### A data brief on crystals of space group I-42d that contain selenium: lattice parameter a and band gap

The lattice parameter a and band gap shown for the following 8 crystals of space group I-42d that contain selenium were obtained by calculation, with PBEsol as the method and CP2K as the code.

| crystal | a (Å) | band gap (eV) |
|---|---|---|
| CuBSe2 | 5.29 | 1.42 |
| GaCuSe2 | 5.62 | 0.00 |
| GeSe2 | 5.75 | 1.15 |
| InCuSe2 | 5.80 | 0.00 |
| LiGaSe2 | 5.86 | 1.94 |
| AlAgSe2 | 5.96 | 0.98 |
| InAgSe2 | 6.10 | 0.00 |
| KInSe2 | 7.57 | 1.23 |

- Knowing the lattice parameter a of a crystal here says little about its band gap.
- The 3 crystals that contain indium have a mean lattice parameter a of 6.49 Å, while the others have a mean of 5.70 Å.
- The crystals GeSe2 and InCuSe2 have nearly the same lattice parameter a (5.75 Å and 5.80 Å), but clearly different values of the band gap: 1.15 eV and 0.00 eV.